For 9 crystals that contain oxygen we calculated the electronic permittivity, static permittivity, band gap and density with PBEsol, using VASP. The results are collected in the table below.

| crystal | structure | electronic relative permittivity | static relative permittivity | band gap (eV) | density (g/cm³) |
|---|---|---|---|---|---|
| TiO2 | P3_221 | 3.7 | 8.11 | 3.4 | 2.243 |
| Al2O3 | I4/mmm | 2.7 | 7.75 | 4.3 | 2.843 |
| Na4Br2O | I4/mmm | 3.1 | 9.09 | 2.0 | 2.964 |
| VAlO4 | Cmcm | 4.1 | 9.35 | 3.1 | 3.637 |
| Y2Ti2O7 | C2/m | 4.2 | 15.08 | 3.9 | 3.998 |
| TiGeO4 | Pmma | 5.3 | 20.20 | 2.1 | 4.637 |
| CsO | P-62m | 3.4 | 12.18 | 1.9 | 5.092 |
| ZrSnO4 | Cmmm | 4.7 | 19.42 | 2.1 | 6.052 |
| Sr2TaAlO6 | R-3 | 4.4 | 24.76 | 3.6 | 6.764 |

In general, the static permittivity tends to be higher where the density is higher. The comparison of Al2O3 with TiO2 runs counter to this trend. Although Al2O3 has the higher density of the two (2.843 g/cm³ against 2.243 g/cm³), its static permittivity is lower (7.75 against 8.11). Values of the static permittivity range from 7.75 for Al2O3 to 24.76 for Sr2TaAlO6.